## Density, lattice parameter c, mean nearest-neighbour distance and density of states near the Fermi level for a set of crystals of the WC type

Using Quantum ESPRESSO with PBEsol, we obtained the density, lattice parameter c, mean nearest-neighbour distance and density of states near the Fermi level of 19 crystals of the WC type, listed below.

| crystal | density (g/cm³) | c (Å) | mean nearest-neighbour distance (Å) | DOS within 0.2 eV of the Fermi level (states/eV per atom) |
|---|---|---|---|---|
| InAu | 11.85 | 3.44 | 2.8017 | 0.378 |
| AuPt | 20.41 | 4.76 | 2.7807 | 0.504 |
| ZnPt | 15.18 | 4.10 | 2.6236 | 0.500 |
| AlPt | 12.50 | 3.95 | 2.6025 | 0.253 |
| InCu | 8.68 | 4.08 | 2.7165 | 0.310 |
| CoNi | 9.40 | 3.99 | 2.4458 | 1.002 |
| TaCo | 14.15 | 4.11 | 2.6184 | 1.349 |
| FeCo | 9.71 | 3.86 | 2.3850 | 1.696 |
| FePt | 15.47 | 4.30 | 2.6534 | 0.761 |
| ZnCo | 8.90 | 4.11 | 2.5295 | 1.081 |
| MgTi | 3.23 | 5.19 | 2.8729 | 1.072 |
| InAg | 9.33 | 4.56 | 2.9241 | 0.282 |
| NiPd | 10.71 | 4.18 | 2.5930 | 1.932 |
| TaAs | 12.45 | 3.46 | 2.6054 | 0.142 |
| SrLa | 4.54 | 6.44 | 3.8516 | 1.698 |
| MgZr | 4.44 | 5.47 | 3.0190 | 0.602 |
| LiPt | 12.50 | 4.20 | 2.6221 | 0.295 |
| CdPd | 10.87 | 4.41 | 2.7880 | 0.412 |
| ZrAl | 5.05 | 4.89 | 3.0063 | 1.108 |

The lattice parameter c is largest for SrLa (6.44 Å) and smallest for InAu (3.44 Å). The lattice parameter c and the mean nearest-neighbour distance broadly rise together: where the lattice parameter c is larger, the mean nearest-neighbour distance is mostly larger. NiPd and InAu go against this trend: NiPd has the larger lattice parameter c of the two (4.18 Å against 3.44 Å), yet its mean nearest-neighbour distance is smaller (2.5930 Å against 2.8017 Å). The series InCu 4.08 Å, InAg 4.56 Å, InAu 3.44 Å gives a lattice parameter c without a consistent direction.